## Minimum direct gaps of crystals that contain tungsten

This table holds calculated values of the minimum direct gaps for 9 crystals that contain tungsten. The calculations were done in the unnamed plane-wave code at the HSE06 level. Before these calculations, the structures were relaxed with a different method, r2SCAN+rVV10. The mean atomic mass is simply worked out from the formula, so it is not a result of the calculations.

| crystal | structure | mean atomic mass (u) | minimum direct gap (eV) |
|---|---|---|---|
| WMoTe4 | Cmm2 | 131.7 | 1.443 |
| W3Te5Se | Cm | 140.9 | 1.480 |
| WS2 | R3m | 82.7 | 2.329 |
| WMoTe4 | Cm | 131.7 | 1.435 |
| WSe2 | P6_3/mmc | 113.9 | 1.935 |
| W3Te5O | Cm | 133.9 | 1.371 |
| WMoSeS3 | Pm | 75.8 | 1.997 |
| W3Te5S | Cm | 135.7 | 1.478 |
| Ag2WSe4 | I-42m | 102.2 | 2.011 |

Crystals with a higher mean atomic mass mostly have a smaller minimum direct gap, although this is a tendency rather than a strict rule. Compare W3Te5Se with WMoTe4 (Cm). Although the mean atomic mass of W3Te5Se (140.9 u) is higher than that of WMoTe4 (Cm) (131.7 u), the minimum direct gap of W3Te5Se (1.480 eV) is larger than that of WMoTe4 (Cm) (1.435 eV). For the minimum direct gap, the two extremes are WS2, at 2.329 eV, and W3Te5O, at 1.371 eV. Consider W3Te5O 1.371 eV, W3Te5S 1.478 eV, W3Te5Se 1.480 eV. Here a single element is replaced by the one below it in the same group, and each time the minimum direct gap increases.